**Crystals of space group Immm: calculated density and formation energy**

For 7 crystals of space group Immm, the density and formation energy listed in the table are results of calculations carried out with VASP at the LAK level. Only the mean atomic mass is independent of the calculations, being determined by the formula alone.

```
crystal    mean atomic mass (u)  density (g/cm³)  formation energy (eV/atom)
ScAl2N3                   23.49             4.10                     −1.4928
ScIn2N3                   52.77             6.96                     −0.6388
HfTiSi2O8                 34.21             5.84                     −3.1199
HfSi2SnO8                 40.11             6.61                     −2.7423
ScGa2N3                   37.74             6.04                     −0.7770
WMo3                     117.92            11.96                     −0.0037
Y2ScN3                    44.13             5.25                     −1.9161
```

ScAl2N3 has the lowest density in the table, 4.10 g/cm³, whereas that of WMo3, 11.96 g/cm³, is the highest. On the whole, the mean atomic mass and the density rise together: where the mean atomic mass is higher, the density is usually higher too.

One pair that goes against it is Y2ScN3 and ScGa2N3. Although Y2ScN3 has the higher mean atomic mass, 44.13 u compared with 37.74 u, its density of 5.25 g/cm³ is lower than the 6.04 g/cm³ of ScGa2N3. The lower density of Y2ScN3 compared with ScGa2N3, despite its heavier atoms, follows from the space those atoms occupy, which amounts to 14.0 Å³ per atom against 10.4 Å³. Descending a group in the series ScAl2N3 4.10 g/cm³, ScGa2N3 6.04 g/cm³, ScIn2N3 6.96 g/cm³, with all other elements fixed, one finds the density increasing steadily. Those 4 crystals in the table that contain scandium show a mean density of 5.59 g/cm³, the rest one of 8.14 g/cm³.